### Elastic constant C33, bulk modulus, density and minimum optical phonon frequency across crystals of space group P4/mmm

For each of 11 crystals of space group P4/mmm, we calculated the elastic constant C33, bulk modulus, density and minimum optical phonon frequency with CHGNet 0.3.0, using the chgnet package.

| crystal | C33 (GPa) | bulk modulus (GPa) | density (g/cm³) | min. optical phonon at Γ (cm⁻¹) |
|---|---|---|---|---|
| CaCoCO2 | 514.6 | 145 | 4.5 | -350 |
| SrCoCO2 | 473.0 | 147 | 5.5 | -405 |
| Sr3HfSn2O9 | 291.0 | 158 | 6.5 | -97 |
| Sr3Zr2HfO9 | 299.3 | 159 | 5.8 | 20 |
| PbSbNO2 | 282.7 | 163 | 9.0 | -272 |
| VPbNO2 | 386.4 | 163 | 8.4 | -392 |
| MoTe2O9 | 485.9 | 169 | 4.8 | -142 |
| NbPbNO2 | 308.3 | 173 | 8.3 | -398 |
| La3Al2FeO9 | 277.6 | 178 | 6.5 | -97 |
| TaAu | 194.7 | 182 | 17.7 | 69 |
| AuPt | 212.4 | 207 | 19.2 | 71 |

Where the elastic constant C33 is higher, the density is usually lower. Compare VPbNO2 and Sr3HfSn2O9. The elastic constant C33 of VPbNO2 (386.4 GPa) is higher than that of Sr3HfSn2O9 (291.0 GPa), but the density of VPbNO2 (8.4 g/cm³) is higher than that of Sr3HfSn2O9 (6.5 g/cm³).

In the phonon table, any negative frequency should be taken as an imaginary one. A structure with imaginary frequencies is not stable in the form that was computed.